## Table of mean nearest-neighbour distance, density and formation energy for crystals of four elements

The mean nearest-neighbour distance, density and formation energy shown here for 8 crystals of four elements come from MACE-MPA-0+D3(BJ) calculations run in MACE 0.3.16. No calculation is needed for the mean atomic mass, since the formula fixes it.

```
crystal,mean nearest-neighbour distance (Å),density (g/cm³),mean atomic mass (u),formation energy (eV/atom)
Nb2SeS3Br4 (Cm),2.4258,4.761,68.06,-1.042
Sc2ZnSnO6 (P-6m2),2.0237,5.008,37.00,-2.554
Sc4AlInN6 (C2/m),2.1765,5.128,33.81,-1.571
ZrTiI2N2 (Pmm2),2.3400,5.159,70.15,-1.464
MgHgTeSe (R3m),2.6976,5.799,107.87,-0.584
Ba2ScNbO6 (P4/mmm),2.1902,5.906,50.85,-3.252
LuYSc2O6 (I-42m),2.0937,6.123,44.98,-3.563
Zn2In2CdO6 (R3m),2.0601,6.231,51.71,-1.538
```

- MgHgTeSe comes out on top for mean nearest-neighbour distance with 2.6976 Å, while Sc2ZnSnO6 sits at the bottom with 2.0237 Å.
- Crystals with a higher mean atomic mass tend to have a larger mean nearest-neighbour distance as well.
- Zn2In2CdO6 doesn't follow this tendency: its mean atomic mass is higher than that of Sc4AlInN6 (51.71 u against 33.81 u), yet its mean nearest-neighbour distance is smaller (2.0601 Å against 2.1765 Å).